In the table below, 7 crystals of two elements are listed together with their elastic constant C11, Fermi velocity and Debye temperature, which were calculated with LDA using GPAW.

\begin{tabular}{lrrrr}
\hline
crystal & structure & C11 (GPa) & mean Fermi velocity (×10⁵ m/s) & elastic Debye temperature (K) \\
\hline
GeSn & rock salt & 156 & 13.57 & 210.55 \\
InPd & CsCl type & 171 & 10.75 & 232.78 \\
LaS & rock salt & 236 & 7.19 & 315.75 \\
ZrGe & rock salt & 306 & 4.76 & 343.23 \\
NbW2 & I4/mmm & 492 & 8.48 & 370.70 \\
TiB & rock salt & 465 & 5.83 & 663.54 \\
TiC & rock salt & 595 & 5.51 & 957.43 \\
\hline
\end{tabular}

The lowest Fermi velocity is obtained for ZrGe, with 4.76 ×10⁵ m/s, and the highest for GeSn, with 13.57 ×10⁵ m/s. As a rule, the crystals with the higher Debye temperature are those with the lower Fermi velocity. This does not hold for TiB and ZrGe. The Debye temperature of TiB is higher (663.54 K against 343.23 K), but its Fermi velocity is higher (5.83 ×10⁵ m/s against 4.76 ×10⁵ m/s).